Table of arsenic-doped crystals with change in volume per atom and distance to the site's neighbours

The change in volume per atom and distance to the site's neighbours of 12 arsenic-doped crystals are given below. Each value is a calculated result. The calculations used PET-OMat-S in UPET.

```
crystal,crystal structure,defect,change in volume (%),mean distance to neighbours (Å)
GeSb2Te2Se2,R-3m,"As-doped, cell of 28 atoms",1.8,2.9917
ZnCd3Se4,P-43m,"As-doped, cell of 32 atoms",0.2,2.5465
ZnHgS2,P3m1,"As-doped, cell of 36 atoms",0.9,2.5205
MgAl2O4,Cmcm,"As-doped, cell of 70 atoms",1.8,2.1185
BeTe,zinc blende,"As-doped, cell of 54 atoms",2.0,2.7717
B2Te5,I4/m,"As-doped, cell of 28 atoms",-1.2,2.9209
LiFeP,P4/nmm,"As-doped, cell of 24 atoms",1.2,2.3261
Y2AlSi2,Immm,"As-doped, cell of 35 atoms",0.3,2.6663
Mg2InSbN4,Pmn2_1,"As-doped, cell of 32 atoms",-2.0,1.8506
SiGe,R-3m,"As-doped, cell of 32 atoms",0.2,2.4961
Cd4TeS3,P3m1,"As-doped, cell of 32 atoms",0.6,2.5779
Pt2SiGe,Pmc2_1,"As-doped, cell of 32 atoms",0.4,2.7082
```

The change in volume per atom does not follow the distance to the site's neighbours in any clear way here.